## Calculated defect formation energy, maximum shift of a host atom and outward shift of the neighbours for silicon vacancies in crystals that contain germanium

The table lists the defect formation energy, maximum shift of a host atom and outward shift of the neighbours of 16 silicon vacancies in crystals that contain germanium, calculated with PET-OMat-S in UPET 0.3.1.

| crystal | crystal structure | defect | defect formation energy (eV) | max. shift of a host atom (Å) | mean outward shift of neighbours (Å) |
|---|---|---|---|---|---|
| Si3Ge3N8 | Pm | Si vacancy (site 2 of 3), cell of 27 atoms | 11.1 | 0.25 | 0.11 |
| Si7Ge8Sn | Cm | Si vacancy (site 1 of 7), cell of 31 atoms | 2.2 | 0.54 | -0.26 |
| Si2Ge3Sn | Cm | Si vacancy (site 1 of 3), cell of 35 atoms | 1.7 | 0.49 | -0.34 |
| W2Si3Ge | Cmmm | Si vacancy (next to 2 Ge, 3 Si and 5 W), cell of 23 atoms | 2.0 | 0.15 | -0.02 |
| SiGe5 | I-4m2 | Si vacancy, cell of 29 atoms | 2.5 | 0.28 | -0.27 |
| Ta2W3Si5Ge5 | Cm | Si vacancy (next to 1 Ge, 4 Si, 4 Ta and 1 W), cell of 44 atoms | 2.5 | 0.11 | 0.01 |
| W3MoSi7Ge | Pmm2 | Si vacancy (site 4 of 5), cell of 23 atoms | 2.3 | 0.13 | -0.02 |
| Si5GeN8 | Pm | Si vacancy (site 5 of 5), cell of 27 atoms | 11.1 | 0.23 | 0.20 |
| WMo3Si4Ge4 | P4mm | Si vacancy (next to 4 Ge, 5 Mo and 1 Si), cell of 23 atoms | 1.9 | 0.14 | -0.01 |
| Si3Ge | P3m1 | Si vacancy (next to 3 Ge and 1 Si), cell of 35 atoms | 2.9 | 0.24 | -0.20 |
| Si6GeC3 | Cm | Si vacancy (site 5 of 6), cell of 29 atoms | 1.5 | 0.40 | 0.10 |
| Ti8Si7Ge | C2/m | Si vacancy (site 1 of 5), cell of 31 atoms | 1.9 | 0.14 | -0.01 |
| Si4Ge3Sn | P3m1 | Si vacancy (next to 4 Si), cell of 31 atoms | 3.2 | 0.48 | -0.10 |
| Si7Ge5 | P3m1 | Si vacancy (site 6 of 7), cell of 35 atoms | 2.2 | 2.19 | -0.56 |
| Si4Ge3C | R3m | Si vacancy (site 1 of 4), cell of 31 atoms | 1.8 | 0.35 | -0.25 |
| Si4GeC3 | Pm | Si vacancy (site 4 of 8), cell of 31 atoms | 0.8 | 0.42 | 0.13 |

Knowing the defect formation energy of a crystal in this table tells little about its maximum shift of a host atom.